The lattice parameter c and volume per atom of crystals of space group I-42d that contain antimony

Listed below are the lattice parameter c and volume per atom of 6 crystals of space group I-42d that contain antimony, as calculated in UPET with PET-MAD-S 1.6.

```
crystal,c (Å),volume per atom (Å³)
CdSnSb2,12.9845,34.89
ZnSnSb2,12.6697,31.42
MgGeSb2,12.1104,31.44
ZnSiSb2,11.9475,27.46
CuSbN2,9.4483,13.22
NaSbN2,8.1337,15.57
```

Among these crystals, the lattice parameter c is largest for CdSnSb2 (12.9845 Å) and smallest for NaSbN2 (8.1337 Å). In most cases, a larger volume per atom is accompanied by a larger lattice parameter c. Compared with ZnSnSb2, MgGeSb2 has the larger volume per atom (31.44 Å³ against 31.42 Å³) and nevertheless the smaller lattice parameter c (12.1104 Å against 12.6697 Å), contrary to the tendency.